Crystals that contain tantalum: formation energies

The table below lists the formation energies of 18 crystals that contain tantalum, which we calculate with PBE in VASP. The mean atomic mass needs no calculation, since the formula fixes it.

```
crystal             formation energy (eV/atom)  mean atomic mass (u)
TaAl2 (fluorite)                          0.55                    78
Ta3Nb3Pb2 (R32)                           0.20                   154
Ta3V (Cmmm)                               0.04                   148
TaNb5W6 (Cm)                             -0.05                   146
Ta3V3Sb2 (Pmm2)                          -0.09                   117
TaNbV2Ni2 (Amm2)                         -0.20                    82
Ta7Fe6B8 (P6/m)                          -0.64                    80
TaWN2 (Imm2)                             -0.64                    98
Ti2TaSiC2 (P6_3mc)                       -0.79                    55
HfTaC2 (P4/nmm)                          -0.84                    96
ZrTaNbS6 (P3m1)                          -0.84                    62
TaNb2CN2 (Cm)                            -0.88                    68
ScTaPb2S6 (Pmna)                         -0.92                    83
TaBiP2O10 (Pm)                           -1.55                    44
TaRuO4 (P2_1/c)                          -1.80                    58
TaInSi2O8 (I-4m2)                        -2.49                    40
TaNbO5 (P2_1/m)                          -2.78                    51
LuTaO4 (Cmmm)                            -3.22                    70
```

Most crystals that have a higher mean atomic mass also show a higher formation energy. One departure is seen for TaWN2, whose mean atomic mass of 98 u is higher than the 78 u of TaAl2, while its formation energy of -0.64 eV/atom is lower than the 0.55 eV/atom of TaAl2.